### Calculated transverse speed of sound and volume per atom for crystals of space group R3m

The table lists transverse speed of sound and volume per atom for 13 crystals of space group R3m, all calculated at the PET-OMat-S level with UPET.

| crystal | transverse speed of sound (km/s) | volume per atom (Å³) |
|---|---|---|
| BaZrPCl | 2.032 | 25.810 |
| MgAlInO4 | 3.770 | 11.530 |
| Nb2Co9W | 3.347 | 11.889 |
| ScAlAs2 | 2.073 | 26.135 |
| AlIn4P5 | 2.816 | 25.241 |
| CuAuI2 | 1.212 | 31.210 |
| TiWMoC2 | 3.450 | 11.833 |
| NiGeTeS | 2.135 | 18.985 |
| DyLuZn17 | 2.356 | 15.973 |
| ZrTiWC2 | 3.618 | 12.890 |
| Si3Ge4Sn3 | 2.759 | 26.373 |
| Ge3Sn2Pb2C | 1.811 | 28.214 |
| HfTiNb2C4 | 4.484 | 11.391 |

The transverse speed of sound ranges from 1.212 km/s for CuAuI2 to 4.484 km/s for HfTiNb2C4. Broadly, where the transverse speed of sound is higher, the volume per atom is smaller. Compare AlIn4P5 with DyLuZn17. The transverse speed of sound of AlIn4P5 is 2.816 km/s, that of DyLuZn17 2.356 km/s, and yet the volume per atom of AlIn4P5 (25.241 Å³) is larger than that of DyLuZn17 (15.973 Å³). Compare Si3Ge4Sn3 with BaZrPCl as well. The transverse speed of sound of Si3Ge4Sn3 is higher (2.759 km/s vs 2.032 km/s), while the volume per atom of Si3Ge4Sn3 is larger (26.373 Å³ vs 25.810 Å³). Averaged over the 3 crystals that contain titanium, the transverse speed of sound is 3.851 km/s, against 2.431 km/s for the rest.